The following table holds calculated values of the surface energy and work function for 13 films that contain arsenic. The calculations were done with PBE in GPAW 26.7.0.

```
crystal          crystal structure    film  surface energy (J/m²)  work function (eV)
AlB2AsP2(11-20)               P3m1   5.2 Å                  0.981                 5.2
AlGa4As5(100)                  I-4   4.5 Å                  0.845                 4.8
PtAs2(11-20)             CdI2 type   9.0 Å                  0.735                 4.8
GaNi2As(010)                Pmc2_1   5.8 Å                  1.262                 4.7
Nb2AsP(010)                     Pc   4.8 Å                  1.665                 4.6
NbAs2(100)                    C2/m   8.2 Å                  1.379                 4.6
NbAs(100)                   I4_1md   6.9 Å                  2.168                 4.6
Fe2As(100)                  P4/nmm   7.3 Å                  1.316                 4.5
Al3As2N(100)                 I-4m2   5.6 Å                  0.767                 4.5
Al5GaAs6(100)                 C2/m   6.7 Å                  0.537                 4.5
Ta2AsP(11-20)                P-6m2   6.7 Å                  2.167                 4.4
YAs(001)                 rock salt  11.7 Å                  0.655                 4.0
BaNi2As2(010)                 C2/m   8.4 Å                  0.603                 3.8
```

In this table, the surface energy does not follow the work function in any clear way.